This entry collects the distance to the site's neighbours and change in volume per atom of 14 point defects in crystals that contain cadmium. All values come from PBE calculations run in VASP.

```json
[
  {"crystal": "CdHgS2", "crystal structure": "Pmm2", "defect": "16.7% As", "mean distance to neighbours (Å)": 2.67, "change in volume (%)": 1.6},
  {"crystal": "Zn2Cd3Hg2Te7", "crystal structure": "R3m", "defect": "4.76% Sb", "mean distance to neighbours (Å)": 2.78, "change in volume (%)": -0.4},
  {"crystal": "Mg4CdAg5", "crystal structure": "P4/mmm", "defect": "12.5% In", "mean distance to neighbours (Å)": 2.93, "change in volume (%)": 1.0},
  {"crystal": "Mg3Cd5Te8", "crystal structure": "Amm2", "defect": "Au-doped, cell of 32 atoms", "mean distance to neighbours (Å)": 2.76, "change in volume (%)": -1.0},
  {"crystal": "Mg2ZnCdO4", "crystal structure": "R3m", "defect": "In-doped, cell of 32 atoms", "mean distance to neighbours (Å)": 2.30, "change in volume (%)": 0.9},
  {"crystal": "Mg3Zn2CdS6", "crystal structure": "P3m1", "defect": "16.7% I", "mean distance to neighbours (Å)": 2.98, "change in volume (%)": 10.9},
  {"crystal": "MgCdSn2O6", "crystal structure": "R3", "defect": "Sb-doped, cell of 40 atoms", "mean distance to neighbours (Å)": 2.07, "change in volume (%)": 0.9},
  {"crystal": "Zn3Cd2Hg3S8", "crystal structure": "P3m1", "defect": "11.1% Au", "mean distance to neighbours (Å)": 2.53, "change in volume (%)": 0.4},
  {"crystal": "MgCdTeS", "crystal structure": "Cm", "defect": "25% Al, −0.5% biaxial strain in the (11-20) plane", "mean distance to neighbours (Å)": 2.60, "change in volume (%)": -0.9},
  {"crystal": "MgZn2CdS4", "crystal structure": "R3m", "defect": "6.25% P", "mean distance to neighbours (Å)": 2.41, "change in volume (%)": 0.2},
  {"crystal": "AlInCdO4", "crystal structure": "R3m", "defect": "Ge-doped, cell of 28 atoms", "mean distance to neighbours (Å)": 1.91, "change in volume (%)": 1.7},
  {"crystal": "MgZn3CdO5", "crystal structure": "R3m", "defect": "Al-doped, cell of 40 atoms", "mean distance to neighbours (Å)": 1.80, "change in volume (%)": -1.9},
  {"crystal": "ZnCdO2", "crystal structure": "P3m1", "defect": "5.56% N", "mean distance to neighbours (Å)": 2.07, "change in volume (%)": -0.1},
  {"crystal": "Li4In2CdPd", "crystal structure": "R3m", "defect": "Zn-doped, cell of 32 atoms", "mean distance to neighbours (Å)": 3.02, "change in volume (%)": -1.6}
]
```

At 10.9 %, the change in volume per atom of Mg3Zn2CdS6 with 16.7% I is the largest listed, whereas that of Al-doped MgZn3CdO5, at -1.9 %, is the smallest. Plotted against each other, the distance to the site's neighbours and the change in volume per atom of these crystals scatter without a clear trend. With a distance to the site's neighbours of 2.98 Å for Mg3Zn2CdS6 with 16.7% I and 3.02 Å for Zn-doped Li4In2CdPd, the two are close in this respect, whereas the change in volume per atom is 10.9 % for Mg3Zn2CdS6 with 16.7% I and -1.6 % for Zn-doped Li4In2CdPd.